## Mean nearest-neighbour distance and density of crystals of space group P4/mmm that contain selenium

The table below lists the mean nearest-neighbour distance and density of 14 crystals of space group P4/mmm that contain selenium, which we calculate with r2SCAN in VASP.

| crystal | mean nearest-neighbour distance (Å) | density (g/cm³) |
|---|---|---|
| Pt2TeSe | 2.6956 | 12.5 |
| HgPbSeS | 2.9002 | 8.6 |
| PtGe3TeSe3 | 2.7501 | 7.5 |
| ZnPbSe2 | 2.8976 | 7.3 |
| CdPbSeS | 2.8993 | 7.2 |
| SnPbSe2 | 3.0453 | 7.1 |
| Cd2TeSe | 2.9516 | 7.0 |
| ZnPbSeS | 2.8175 | 6.9 |
| Ga2TeSe | 3.0215 | 6.2 |
| Ge2Sn2TeSe3 | 2.9536 | 6.0 |
| NaSc2AgTe2Se2 | 2.8574 | 5.5 |
| Ge4Se3S | 2.7451 | 5.4 |
| WMoSe6 | 2.4536 | 5.3 |
| CaMgSe2 | 2.8662 | 3.9 |

- In this table, density and mean nearest-neighbour distance show no clear relation.
- For density, the values run between 3.9 g/cm³ for CaMgSe2 and 12.5 g/cm³ for Pt2TeSe.
- The series ZnPbSeS 6.9 g/cm³, CdPbSeS 7.2 g/cm³, HgPbSeS 8.6 g/cm³ replaces one element by the next one down its group, and the density grows each time.